### Table of density, mean nearest-neighbour distance and band gap for crystals of space group Pmm2 that contain sulfur

6 crystals of space group Pmm2 that contain sulfur. Columns: density, mean nearest-neighbour distance and band gap. Values calculated with PBEsol, run in GPAW 26.7.0.

```
crystal,density (g/cm³),mean nearest-neighbour distance (Å),band gap (eV)
KYSO,2.8,2.3990,1.6
Sn4TeSe2S,6.1,2.8896,0.0
PdPtTeS,8.7,2.4088,0.0
KNaNb2S6,3.2,2.4421,0.0
RbYSO,3.3,2.4302,1.4
NaYSO,3.0,2.3262,1.9
```

NaYSO 1.9 eV, KYSO 1.6 eV, RbYSO 1.4 eV. Band gap decreases with each step down the group. Where the mean nearest-neighbour distance is larger, the band gap is mostly smaller. RbYSO and PdPtTeS go against the trend. Mean nearest-neighbour distance: 2.4302 Å and 2.4088 Å. Band gap: 1.4 eV and 0.0 eV, so the band gap of RbYSO is larger. Crystals that contain oxygen: 3, mean band gap 1.6 eV. All others: mean 0.0 eV.